# Crystals that contain platinum, calculated volume per atom and density

For 9 crystals that contain platinum, the volume per atom and density were calculated with PBEsol using VASP 6.6.1. The results are given below.

```
crystal          structure  volume per atom (Å³)  density (g/cm³)
HoPtBi        half-Heusler                 24.57             12.8
NiCuAgPt              Pmmm                 13.28             13.3
NiCu8Pt3             I-4m2                 12.30             13.0
Pt7Si2Ge2             P3m1                 16.02             14.8
Co3PdPt2O6            C2/m                 10.08             10.6
Ni2PdPtSiGe3            Pm                 14.24              9.7
Li3PdPt6                Pm                 14.10             15.3
LiInPt2             P4/mmm                 15.25             13.9
Co4PdPt2Rh            P2/m                 12.78             13.6
```

HoPtBi shows the largest volume per atom, 24.57 Å³, while Co3PdPt2O6 shows the smallest volume per atom, 10.08 Å³. Sorting by the volume per atom does not bring the density into any recognizable order.

The density follows from the mean atomic mass and the volume per atom: mass in u divided by volume in Å³, times 1.6605, gives g/cm³. Ni2PdPtSiGe3 and Li3PdPt6 have nearly the same volume per atom (14.24 Å³ and 14.10 Å³), but their density differs clearly: 9.7 g/cm³ against 15.3 g/cm³. The 4 crystals that contain palladium have a mean volume per atom of 12.80 Å³, the others one of 16.28 Å³.